### Summary of formation energy, density and volume per atom in crystals that contain gallium

The table lists the formation energy, density and volume per atom of 14 crystals that contain gallium, calculated with PBE in GPAW 26.7.0. Unlike the other columns, the mean atomic mass follows directly from the formula.

```
crystal	structure	formation energy (eV/atom)	density (g/cm³)	mean atomic mass (u)	volume per atom (Å³)
GaPb3	Fm-3m	0.078	9.826	172.8	29.21
GaHg2	P-62m	0.054	10.664	157.0	24.44
Ga3Au3Sb2	Pmm2	-0.068	9.167	130.4	23.63
GaGeBiTe4	P2	-0.111	6.010	123.1	34.01
GaInTeSe	Ima2	-0.391	5.591	97.8	29.04
GaIn2SbAs2	Imm2	-0.227	5.335	95.2	29.62
Ga3BiAs2	I-4m2	-0.185	5.847	94.7	26.88
Al2Ga2Sb3As	Cm	-0.215	4.639	79.2	28.35
Ga3AlAs4	Pm-3m	-0.070	5.728	67.0	19.42
GaTlCu2S4	I-4	-0.405	5.187	66.2	21.19
AlGaIn2Se3S3	P1	-0.581	4.919	65.9	22.26
GaCuSeS	Ama2	-0.489	4.792	61.1	21.16
Ga2MoB2	Imm2	0.156	6.682	51.4	12.77
AlGa3P2N2	P3m1	-0.288	4.203	40.8	16.11
```

The largest volume per atom in the table belongs to GaGeBiTe4 (34.01 Å³), the smallest to Ga2MoB2 (12.77 Å³). Crystals with a larger volume per atom tend to have a higher mean atomic mass as well. Despite a volume per atom of 29.62 Å³, larger than the 24.44 Å³ of GaHg2, GaIn2SbAs2 has a mean atomic mass of 95.2 u, which is lower than the 157.0 u of GaHg2. With almost equal volumes per atom, 29.21 Å³ for GaPb3 and 29.62 Å³ for GaIn2SbAs2, the two still differ clearly in mean atomic mass: 172.8 u against 95.2 u.

These results say nothing about whether each crystal can be made, and some are known only on paper.